For 11 crystals that contain selenium I computed the density and volume per atom using PBE+D3(BJ) as implemented in GPAW 26.7.0. The values are collected below.

| crystal | structure | density (g/cm³) | volume per atom (Å³) |
|---|---|---|---|
| Pt5Te4Se5S | P3m1 | 10.059 | 21.05 |
| WTeSe | R3m | 9.845 | 21.95 |
| Re4TeSe5S2 | P3m1 | 9.800 | 18.80 |
| Os2TeSe3 | P3m1 | 9.777 | 21.09 |
| Re4Se3S5 | P3m1 | 8.985 | 17.59 |
| GaSbTeSe2 | Cm | 6.255 | 25.33 |
| Sb2Se3 | Pnma | 6.073 | 26.27 |
| TiSn2Se6 | C2/m | 5.853 | 23.93 |
| GaInTeSe | Cm | 5.514 | 29.44 |
| GaInSe3 | R3m | 5.513 | 25.39 |
| Ge2SeS3 | Cm | 3.420 | 25.93 |

GaInTeSe has the largest volume per atom in the table, 29.44 Å³, and Re4Se3S5 the smallest, 17.59 Å³. On the whole, the density is lower where the volume per atom is larger. Compare WTeSe with Re4Se3S5: the first has the larger volume per atom (21.95 Å³ against 17.59 Å³) and still the higher density (9.845 g/cm³ against 8.985 g/cm³). I find WTeSe denser than Re4Se3S5 even though its volume per atom is larger. This comes from the mean atomic mass, which is 130.1 u for WTeSe and 95.2 u for Re4Se3S5. For the 3 entries that contain gallium, the mean volume per atom comes to 26.72 Å³, compared with 22.08 Å³ for all others.